For 11 crystals of space group R3m that contain sulfur, the band gaps were calculated with PBE, using VASP, and are listed below. The mean atomic mass requires no calculation. It is fixed by the formula.

| crystal | band gap (eV) | mean atomic mass (u) |
|---|---|---|
| RbTlS | 1.8 | 107.30 |
| HgS3 | 1.4 | 74.19 |
| TeS2 | 0.9 | 63.91 |
| ZnS7 | 0.7 | 36.23 |
| Cd5Se3S2 | 0.6 | 86.31 |
| SnPb3S4 | 0.2 | 108.57 |
| Sb3S2 | 0.0 | 85.88 |
| In2S | 0.0 | 87.23 |
| Cd2SO | 0.0 | 68.22 |
| InRuS3 | 0.0 | 62.41 |
| GaS2 | 0.0 | 44.61 |

The mean atomic mass and the band gap appear unrelated in these data. A similar mean atomic mass does not imply a similar band gap: RbTlS has 107.30 u and 1.8 eV, SnPb3S4 has 108.57 u and 0.2 eV.